The table lists the ionisation energy, electron affinity and band gap of 8 films that contain oxygen. All values were calculated with PW91 in SIESTA. The geometries used here were relaxed with another method, PBEsol.

| crystal | crystal structure | film | ionisation energy (eV) | electron affinity (eV) | band gap (eV) |
|---|---|---|---|---|---|
| V2O5(010) | Pmmn | 17.5 Å | 6.42 | 5.398 | 1.03 |
| SiGeO4(001) | P2_1 | 21.1 Å | 8.00 | 5.334 | 2.66 |
| TiSiN2O(010) | Cc | 8.7 Å | 4.98 | 3.259 | 1.72 |
| Li2NbSbO6(010) | Amm2 | 6.6 Å | 7.74 | 5.554 | 2.19 |
| Al2Si2O7(001) | – | 9 Å, Al at the surface | 6.99 | 2.138 | 4.85 |
| MnO2(001) | Pnma | 9.3 Å | 6.41 | 5.959 | 0.45 |
| Sr2ZrHfO6(100) | I4/m | 11.5 Å | 5.68 | 1.807 | 3.87 |
| LaTaSi2O8(100) | I-4m2 | 3.4 Å | 6.56 | 4.898 | 1.66 |

Crystals with a larger band gap mostly have a smaller electron affinity. Compare SiGeO4(001) and TiSiN2O(010). SiGeO4(001) has a larger band gap, 2.66 eV against 1.72 eV. Yet its electron affinity is larger, 5.334 eV against 3.259 eV. Compare also Li2NbSbO6(010) with LaTaSi2O8(100). Li2NbSbO6(010) has the larger band gap of the two (2.19 eV and 1.66 eV). Even so, the electron affinity of Li2NbSbO6(010) is larger: 5.554 eV, against 4.898 eV for LaTaSi2O8(100). The largest value of the band gap is 4.85 eV, for Al2Si2O7(001). The smallest is 0.45 eV, for MnO2(001).